**Table of surface energy and mean nearest-neighbour distance for films with (0001) faces**

Below are 10 films with (0001) faces. For each, the table gives surface energy and mean nearest-neighbour distance as calculated with MACE-MPA-0 in MACE 0.3.16.

| crystal | crystal structure | film | surface energy (J/m²) | mean nearest-neighbour distance (Å) |
|---|---|---|---|---|
| SiO2(0001) | P3_221 | 5.4 Å | 2.197 | 1.584 |
| GeO2(0001) | P3_221 | 9.6 Å | 0.493 | 1.757 |
| Pt4B(0001) | R-3m | 21.0 Å | 1.232 | 2.266 |
| Fe3Ni2(0001) | R-3m | 4.1 Å | 2.200 | 2.310 |
| Co(0001) | P6_3/mmc | 9.9 Å | 2.243 | 2.439 |
| LiFe6Ge4(0001) | R-3m | 19.2 Å | 1.422 | 2.494 |
| Ir3W(0001) | P6_3/mmc | 8.8 Å | 2.496 | 2.639 |
| TaNb2Ru9(0001) | P-3m1 | 13.3 Å | 2.204 | 2.672 |
| MoPb2(0001) | P6_422 | 7.6 Å | −0.011 | 2.779 |
| Na3Sb(0001) | P6_3/mmc | 4.8 Å | 0.243 | 3.139 |

Sorting by surface energy does not put the mean nearest-neighbour distance in any clear order.